Computed values of band gaps in crystals of space group P-4m2

The workflow computed band gaps for 17 crystals of space group P-4m2. It used PBE0@PBE as the method and GPAW 26.7.0 as the program. The results are collected in the following table. The structures used here come from a prior relaxation with PBEsol. The chemical formula alone gives the mean atomic mass. It is listed for reference, not as a calculated result.

| crystal | band gap (eV) | mean atomic mass (u) |
|---|---|---|
| CdZnS2 | 3.3 | 60 |
| CsKMgSe2 | 3.2 | 71 |
| HfSn3O8 | 3.5 | 55 |
| Zr2SiGeO8 | 7.1 | 34 |
| YTaO4 | 5.1 | 56 |
| LiGaS2 | 4.0 | 35 |
| LiGaTe2 | 2.1 | 83 |
| Zn2TeSe | 2.6 | 84 |
| Zn6Te4SeS | 2.7 | 84 |
| Si3Ge | 1.5 | 39 |
| LiGaSe2 | 2.9 | 59 |
| LuTaO4 | 5.2 | 70 |
| Bi2TeCl2O | 1.9 | 105 |
| CdHgS2 | 1.9 | 94 |
| KLiH2O2 | 5.9 | 13 |
| LaNbO4 | 4.1 | 49 |
| CaZnO2 | 3.6 | 34 |

Crystals with a higher mean atomic mass mostly have a smaller band gap. The tendency does not hold for every pair. For CsKMgSe2, the mean atomic mass is higher than for Si3Ge (71 u and 39 u), but the band gap is larger (3.2 eV and 1.5 eV). The comparison of LuTaO4 with HfSn3O8 gives another exception. LuTaO4 reaches the higher mean atomic mass of the two, with 70 u for LuTaO4 and 55 u for HfSn3O8. For band gap, the value of LuTaO4 is larger, with 5.2 eV for LuTaO4 and 3.5 eV for HfSn3O8. Going down the group in the series LiGaS2 4.0 eV, LiGaSe2 2.9 eV, LiGaTe2 2.1 eV, the band gap decreases at every step.